Maximum shift of a host atom and gap between filled and empty levels in point defects in crystals that contain silicon

Listed here are 10 point defects in crystals that contain silicon with their maximum shift of a host atom and gap between filled and empty levels, as calculated with r2SCAN in the unnamed plane-wave code.

| crystal | crystal structure | defect | max. shift of a host atom (Å) | gap between filled and empty levels (eV) |
|---|---|---|---|---|
| Si3SnC4 | P3m1 | Si vacancy (site 2 of 3), −1.5% biaxial strain in the (0001) plane, cell of 31 atoms | 0.363 | 0.0 |
| Si2Te | – | Si vacancy (next to 2 Si and 2 Te), sheet, cell of 23 atoms | 1.618 | 0.0 |
| SiO2 | C2 | Cu interstitial, cell of 37 atoms | 0.141 | 0.6 |
| Sr3CaSi8 | R32 | Si interstitial, cell of 25 atoms | 1.281 | 0.0 |
| SiGe3O8 | C2/m | Ge-on-Si antisite, cell of 48 atoms | 0.082 | 3.2 |
| SiSn | Imm2 | Sn vacancy (site 3 of 3), cell of 29 atoms | 0.570 | 0.0 |
| Si2Ge3Sn | I-4m2 | Sn-on-Ge antisite (next to 2 Si and 2 Sn), +1% biaxial strain in the (001) plane, cell of 54 atoms | 0.120 | 0.3 |
| Ge2SiN4 | Pm | Ge vacancy (site 1 of 4), cell of 41 atoms | 0.283 | 0.7 |
| Si5Ge7Sn2 | Imm2 | Ge-on-Sn antisite, cell of 28 atoms | 0.160 | 0.4 |
| Si3GeO8 | Immm | Ge-on-Si antisite (site 2 of 2), cell of 48 atoms | 0.077 | 4.8 |

The 3 crystals that contain oxygen have a mean gap between filled and empty levels of 2.9 eV. The others average 0.2 eV. Where one crystal has a larger maximum shift of a host atom than another, its gap between filled and empty levels is usually smaller. The Ge vacancy in Ge2SiN4 has a larger maximum shift of a host atom than the Sn-on-Ge antisite in Si2Ge3Sn (0.283 Å against 0.120 Å), yet its gap between filled and empty levels is larger: 0.7 eV against 0.3 eV.